## Change in volume per atom and density of states near the Fermi level for a set of point defects in crystals that contain nickel

For 13 point defects in crystals that contain nickel, the change in volume per atom and density of states near the Fermi level were calculated with r2SCAN, using the unnamed code, and are given below.

```
crystal      crystal structure                      defect  change in volume (%)  DOS within 0.4 eV of the Fermi level (states/eV per atom)
NiPdGe                  P4/nmm  Si-doped, cell of 24 atoms                  -0.8                                                       0.21
NiPd2Pt5Si8                 Pm                    12.5% Ga                   0.6                                                       0.23
NiSi2                 fluorite  Rh-doped, cell of 48 atoms                   0.0                                                       0.23
Al6Ni2CuPt                P3m1  Cd-doped, cell of 30 atoms                   1.6                                                       0.24
NiPdSiGe                    Pm  Bi-doped, cell of 32 atoms                   3.1                                                       0.30
Co3Ni2Si10                C2/m  Mn-doped, cell of 30 atoms                   0.5                                                       0.32
ZrNi3                 P6_3/mmc  Cu-doped, cell of 24 atoms                   0.6                                                       0.35
NiPtGe                    Pmmn                    12.5% Cu                   0.7                                                       0.41
AlNi                 CsCl type  Co-doped, cell of 32 atoms                  -0.4                                                       0.46
NiCu2Ag                 P2_1/m                    6.25% Li                   0.2                                                       0.56
Ni3P                       I-4   O-doped, cell of 32 atoms                  -0.5                                                       0.69
InNi3               Cu3Au type  Au-doped, cell of 32 atoms                   1.9                                                       0.75
La7Ni3                  P6_3mc                    16.7% Pd                   1.5                                                       1.04
```

The change in volume per atom ranged from -0.8 % for Si-doped NiPdGe to 3.1 % for Bi-doped NiPdSiGe. No clear relation between the change in volume per atom and the density of states near the Fermi level was seen in this table.